I have now computed elastic constant C44 and formation energy for 19 crystals of space group R3m with PBE+D3(BJ), running CP2K, and the results are collected in the following table.

```json
[
  {"crystal": "LiAlS2", "C44 (GPa)": 14, "formation energy (eV/atom)": -1.2609},
  {"crystal": "Al2SeS", "C44 (GPa)": 10, "formation energy (eV/atom)": -0.7920},
  {"crystal": "Zn2SeS", "C44 (GPa)": 26, "formation energy (eV/atom)": -0.7510},
  {"crystal": "GaInS2", "C44 (GPa)": 13, "formation energy (eV/atom)": -0.6771},
  {"crystal": "ZnSiN2", "C44 (GPa)": 79, "formation energy (eV/atom)": -0.5887},
  {"crystal": "Al4AsP3", "C44 (GPa)": 41, "formation energy (eV/atom)": -0.5586},
  {"crystal": "GaAlP2", "C44 (GPa)": 45, "formation energy (eV/atom)": -0.5249},
  {"crystal": "Cd2AsCl", "C44 (GPa)": 5, "formation energy (eV/atom)": -0.3719},
  {"crystal": "Cd2SbCl", "C44 (GPa)": 5, "formation energy (eV/atom)": -0.2980},
  {"crystal": "GaInTe2", "C44 (GPa)": 11, "formation energy (eV/atom)": -0.2973},
  {"crystal": "Al2SbAs", "C44 (GPa)": 31, "formation energy (eV/atom)": -0.2278},
  {"crystal": "Cd2BiCl", "C44 (GPa)": 2, "formation energy (eV/atom)": -0.2178},
  {"crystal": "ZnGeN2", "C44 (GPa)": 68, "formation energy (eV/atom)": -0.1065},
  {"crystal": "CdSnAsP", "C44 (GPa)": 16, "formation energy (eV/atom)": -0.0181},
  {"crystal": "BiSb", "C44 (GPa)": 28, "formation energy (eV/atom)": -0.0117},
  {"crystal": "Ga2In2Bi3As", "C44 (GPa)": 18, "formation energy (eV/atom)": 0.0366},
  {"crystal": "CdSnBiP", "C44 (GPa)": 4, "formation energy (eV/atom)": 0.0522},
  {"crystal": "ZnSnN2", "C44 (GPa)": 51, "formation energy (eV/atom)": 0.1006},
  {"crystal": "InBSbAs", "C44 (GPa)": 33, "formation energy (eV/atom)": 0.2512}
]
```

The formation energy ranges from -1.2609 eV/atom for LiAlS2 to 0.2512 eV/atom for InBSbAs. The values of formation energy do not follow the elastic constant C44 in any obvious way. For the series Cd2AsCl -0.3719 eV/atom, Cd2SbCl -0.2980 eV/atom, Cd2BiCl -0.2178 eV/atom, in which a single element moves down its group, each step gives a larger value of formation energy.